### Crystals of space group Fd-3m that contain oxygen, minimum optical phonon frequency and Young's modulus

This entry lists 8 crystals of space group Fd-3m that contain oxygen together with their minimum optical phonon frequency and Young's modulus, which I obtained from PBEsol calculations in the unnamed plane-wave code.

```
crystal   min. optical phonon at Γ (cm⁻¹)  Young's modulus (GPa)
Ni3O4                               176.3                 163.71
Sn2Sb2O7                           −207.9                 194.00
Sn2As2O7                           −297.5                 197.87
Hf2Sb2O7                           −215.7                 199.56
Ti2Sb2O7                           −203.9                 204.77
La2Mn2O7                             22.7                 232.42
Lu2Zr2O7                             14.1                 235.62
Si2Sb2O7                           −168.4                 248.80
```

The Young's modulus ranges from 163.71 GPa for Ni3O4 to 248.80 GPa for Si2Sb2O7. There is no clear tendency linking the minimum optical phonon frequency to the Young's modulus among these crystals. A negative value in this table of phonon frequencies stands for an imaginary frequency. I take that to mean the structure is not stable in this form.